### Calculated Fermi velocities for crystals of space group P3m1

For 7 crystals of space group P3m1 we calculated Fermi velocities with PBE, using Elk, and collected the results in the table. Before these calculations, the structures were relaxed with PBEsol. The mean atomic mass is fixed by the chemical formula rather than computed.

| crystal | mean Fermi velocity (×10⁵ m/s) | mean atomic mass (u) |
|---|---|---|
| AlCuAg | 9.301 | 66.1 |
| TiWN | 5.420 | 81.9 |
| TiMoN | 4.921 | 52.6 |
| TaNbGe | 4.377 | 115.5 |
| TiCrN | 3.489 | 38.0 |
| SnSbCl | 3.139 | 92.0 |
| RuWC2 | 3.052 | 77.2 |

The mean atomic masses do not follow the Fermi velocities in any recognisable pattern. For the Fermi velocity, the two ends of the table are RuWC2 at 3.052 ×10⁵ m/s and AlCuAg at 9.301 ×10⁵ m/s.